Table of formation energy, density and mean nearest-neighbour distance for crystals of space group R3m that contain sulfur

This log entry collects the formation energy, density and mean nearest-neighbour distance of 10 crystals of space group R3m that contain sulfur, calculated at the MACE-MPA-0 level in MACE 0.3.16. Unlike the other columns, the mean atomic mass was not obtained from the calculations. It follows from the formula.

```
crystal,formation energy (eV/atom),density (g/cm³),mean nearest-neighbour distance (Å),mean atomic mass (u)
Cd2SnPb2S5,-0.49,6.4,2.8343,92
BiSbS3,0.33,5.7,2.7472,85
Hg2TeS,-0.13,7.2,2.6838,140
ZnPbTeS,-0.37,5.8,2.6677,108
Sn4TeS7,-0.33,4.5,2.6276,69
ZnCdSeS,-0.69,4.8,2.4881,72
Mg2Zn3S5,-1.04,3.1,2.3824,41
MgAlGaS4,-0.93,2.8,2.3517,36
CuGeAsS,-0.23,4.9,2.3111,61
NiS,-0.36,5.4,2.2592,45
```

- At the top of the range sits Hg2TeS, with a density of 7.2 g/cm³. MgAlGaS4 is at the bottom with 2.8 g/cm³.
- Sorting by mean atomic mass roughly sorts by density as well, with a higher mean atomic mass usually meaning a higher density.
- Compared with NiS, Sn4TeS7 has a higher mean atomic mass, 69 u against 45 u, and nevertheless a lower density, 4.5 g/cm³ against 5.4 g/cm³.
- Volume per atom explains it. At 25.292 Å³ for Sn4TeS7 against 13.944 Å³ for NiS, the extra room outweighs the heavier atoms of Sn4TeS7, leaving it less dense.

Whether every crystal listed here can actually be made is not settled by calculations like these, and some are known only on paper.